# Results for films with (11-20) faces that contain nitrogen: minimum direct gap, ionisation energy and electron affinity

The table lists minimum direct gap, ionisation energy and electron affinity for 17 films with (11-20) faces that contain nitrogen, all calculated with HSE06 in VASP. The structures used here came from an earlier relaxation with PBEsol.

```json
[
  {"crystal": "ZnSnN2(11-20)", "crystal structure": "P3m1", "film": "6.8 Å", "minimum direct gap (eV)": 0.799, "ionisation energy (eV)": 5.801, "electron affinity (eV)": 5.0},
  {"crystal": "Li2SnN2(11-20)", "crystal structure": "P-3m1", "film": "6.5 Å", "minimum direct gap (eV)": 1.970, "ionisation energy (eV)": 5.077, "electron affinity (eV)": 3.2},
  {"crystal": "ScAlN2(11-20)", "crystal structure": "P3m1", "film": "8.3 Å", "minimum direct gap (eV)": 3.220, "ionisation energy (eV)": 4.935, "electron affinity (eV)": 1.8},
  {"crystal": "AlN(11-20)", "crystal structure": "wurtzite", "film": "9.3 Å", "minimum direct gap (eV)": 4.239, "ionisation energy (eV)": 6.694, "electron affinity (eV)": 2.5},
  {"crystal": "In20As3P15N2(11-20)", "crystal structure": "–", "film": "10 Å, N at the surface", "minimum direct gap (eV)": 1.474, "ionisation energy (eV)": 5.475, "electron affinity (eV)": 4.0},
  {"crystal": "Al5Ga2In3N10(11-20)", "crystal structure": "–", "film": "8 Å, Ga at the surface", "minimum direct gap (eV)": 2.472, "ionisation energy (eV)": 6.341, "electron affinity (eV)": 3.9},
  {"crystal": "Al3P2N(11-20)", "crystal structure": "P3m1", "film": "7.2 Å", "minimum direct gap (eV)": 2.529, "ionisation energy (eV)": 6.021, "electron affinity (eV)": 3.7},
  {"crystal": "AlBN2(11-20)", "crystal structure": "P3m1", "film": "5.7 Å", "minimum direct gap (eV)": 3.501, "ionisation energy (eV)": 5.866, "electron affinity (eV)": 2.4},
  {"crystal": "Y2Al5In3N10(11-20)", "crystal structure": "–", "film": "8 Å, Y at the surface", "minimum direct gap (eV)": 2.410, "ionisation energy (eV)": 4.251, "electron affinity (eV)": 1.8},
  {"crystal": "InN(11-20)", "crystal structure": "wurtzite", "film": "3.5 Å", "minimum direct gap (eV)": 2.171, "ionisation energy (eV)": 6.066, "electron affinity (eV)": 4.1},
  {"crystal": "ScInN2(11-20)", "crystal structure": "–", "film": "8 Å, N at the surface", "minimum direct gap (eV)": 0.912, "ionisation energy (eV)": 4.432, "electron affinity (eV)": 3.5},
  {"crystal": "B2PN(11-20)", "crystal structure": "R3m", "film": "8.7 Å", "minimum direct gap (eV)": 1.851, "ionisation energy (eV)": 5.252, "electron affinity (eV)": 4.2},
  {"crystal": "YScAlN3(11-20)", "crystal structure": "P3m1", "film": "8.0 Å", "minimum direct gap (eV)": 1.959, "ionisation energy (eV)": 3.687, "electron affinity (eV)": 2.0},
  {"crystal": "Ga4AsPN2(11-20)", "crystal structure": "–", "film": "7 Å, P at the surface", "minimum direct gap (eV)": 1.349, "ionisation energy (eV)": 5.479, "electron affinity (eV)": 4.1},
  {"crystal": "BN(11-20)", "crystal structure": "wurtzite", "film": "5.1 Å", "minimum direct gap (eV)": 5.377, "ionisation energy (eV)": 7.459, "electron affinity (eV)": 2.1},
  {"crystal": "MgSnN2(11-20)", "crystal structure": "R3m", "film": "5.1 Å", "minimum direct gap (eV)": 1.173, "ionisation energy (eV)": 5.660, "electron affinity (eV)": 4.6},
  {"crystal": "YScIn2N4(11-20)", "crystal structure": "–", "film": "7 Å, Y at the surface", "minimum direct gap (eV)": 2.205, "ionisation energy (eV)": 4.789, "electron affinity (eV)": 2.6}
]
```

In minimum direct gap, the table spanned 0.799 eV (ZnSnN2(11-20)) to 5.377 eV (BN(11-20)). On the whole, a larger electron affinity went with a smaller minimum direct gap in this table. Against this tendency, Al3P2N(11-20) had a larger electron affinity than YScAlN3(11-20) (3.7 eV and 2.0 eV) but a larger minimum direct gap (2.529 eV and 1.959 eV). Likewise, AlN(11-20) had a larger electron affinity than Y2Al5In3N10(11-20) (2.5 eV against 1.8 eV), while the minimum direct gap of AlN(11-20) (4.239 eV) was larger than that of Y2Al5In3N10(11-20) (2.410 eV). A mean minimum direct gap of 3.576 eV was found for the 3 crystals that contain boron, and of 2.063 eV for the others.